Formation energy, band gap and volume per atom of crystals of space group R-3

The table below gives the calculated formation energy, band gap and volume per atom of 16 crystals of space group R-3, obtained with r2SCAN in GPAW 26.7.0.

```
crystal   formation energy (eV/atom)  band gap (eV)  volume per atom (Å³)
SnPbB2O6                     -2.1485            4.1                 12.08
Na3YCl6                      -2.3150            5.9                 26.37
MgSiO3                       -2.9097            7.0                  8.83
CaSnB2O6                     -2.6297            4.8                 11.01
MnZnC2O6                     -1.6562            3.2                  9.82
Pd3PtAs8                     -0.4122            0.0                 18.21
NbAl10W                      -0.2281            0.0                 15.57
MnSnO3                       -1.8635            1.0                 12.07
CuSnO3                       -1.2423            0.0                 11.27
ZnCdC2O6                     -1.5487            4.0                 10.34
PdPt3As8                     -0.5322            0.0                 18.12
LuScB2S6                     -1.3296            2.0                 20.04
MgGeO3                       -2.3451            4.8                  9.73
TiCoO3                       -2.4491            1.0                 10.24
MgNi4S6                      -0.5348            0.0                 14.71
ZnGeO3                       -1.7588            3.1                  9.88
```

In most cases a crystal with a higher formation energy has a smaller band gap. The tendency does not hold for ZnCdC2O6 against TiCoO3: the formation energy is higher for ZnCdC2O6 (-1.5487 eV/atom against -2.4491 eV/atom), whereas its band gap is larger (4.0 eV against 1.0 eV).